**Computed density, volume per atom and density of states near the Fermi level for crystals that contain gallium**

Here are 13 crystals that contain gallium. Their density, volume per atom and density of states near the Fermi level were calculated with PBEsol in the unnamed plane-wave code. The mean atomic mass is not a computed result, it follows from the formula.

```
crystal               density (g/cm³)  volume per atom (Å³)  mean atomic mass (u)  DOS within 0.2 eV of the Fermi level (states/eV per atom)
AlGaCu2Rh2Ru2 (P4mm)            10.17                12.893                  79.0                                                      1.255
Ba3GaO (Pm-3m)                   5.40                30.588                  99.5                                                      0.940
TiGa3 (Cu3Au type)               7.02                15.198                  64.3                                                      0.549
Ga2FeTe4 (P-42m)                 5.74                29.144                 100.8                                                      0.452
GaGe (I-4m2)                     6.51                18.147                  71.2                                                      0.440
GaInAsN (P3m1)                   6.11                18.596                  68.4                                                      0.340
LiGa3 (Cu3Au type)               5.64                15.904                  54.0                                                      0.337
GaInAg2 (P4/mmm)                 9.11                18.250                 100.1                                                      0.331
GaBP2 (P-3m1)                    4.18                14.159                  35.6                                                      0.307
ZnGa2SiO6 (P4/mmm)               5.54                 9.855                  32.9                                                      0.305
GaAl3As4 (P-3m1)                 5.12                18.267                  56.3                                                      0.297
Ga2InBi2P (P3m1)                 6.60                29.470                 117.2                                                      0.162
Ga2CO (R-3m)                     6.81                10.209                  41.9                                                      0.134
```

The volume per atom ranges from 9.855 Å³ for ZnGa2SiO6 to 30.588 Å³ for Ba3GaO. The volume per atom and the mean atomic mass tend to move together: larger volume per atom, higher mean atomic mass. One exception is GaAl3As4. Its volume per atom is larger than that of AlGaCu2Rh2Ru2 (18.267 Å³ vs 12.893 Å³), but its mean atomic mass is lower (56.3 u vs 79.0 u). The volume per atom of GaInAg2 and GaAl3As4 is nearly the same, 18.250 Å³ vs 18.267 Å³, while the mean atomic mass is 100.1 u vs 56.3 u.